Density of states near the Fermi level and mean nearest-neighbour distance of crystals of four elements

The table lists the density of states near the Fermi level and mean nearest-neighbour distance of 13 crystals of four elements, calculated with LDA in VASP.

| crystal | structure | DOS within 0.2 eV of the Fermi level (states/eV per atom) | mean nearest-neighbour distance (Å) |
|---|---|---|---|
| PdIrRuSi6 | P3m1 | 0.35 | 2.420 |
| Ni4AgAuSn4 | Pm | 0.36 | 2.547 |
| InBSbAs | R3m | 0.37 | 2.275 |
| Ba2NbRuO6 | P4/mmm | 0.41 | 2.133 |
| Al4Ni2AgIr | P4/mmm | 0.42 | 2.548 |
| La2InRuO6 | Fm-3m | 0.46 | 2.131 |
| RbKRe4As4 | C2/m | 0.51 | 2.654 |
| Nb2MoCN2 | P3m1 | 0.52 | 2.160 |
| HfMoTeS3 | P3m1 | 0.60 | 2.510 |
| TiRu2WN2 | P4mm | 0.70 | 1.993 |
| Nb3AgPtW3 | Pmmm | 0.96 | 2.745 |
| Fe4CoNiPd2 | R3m | 1.10 | 2.375 |
| NdZnSbO | P4/nmm | 2.65 | 2.485 |

Knowing the mean nearest-neighbour distance tells us little about the density of states near the Fermi level here.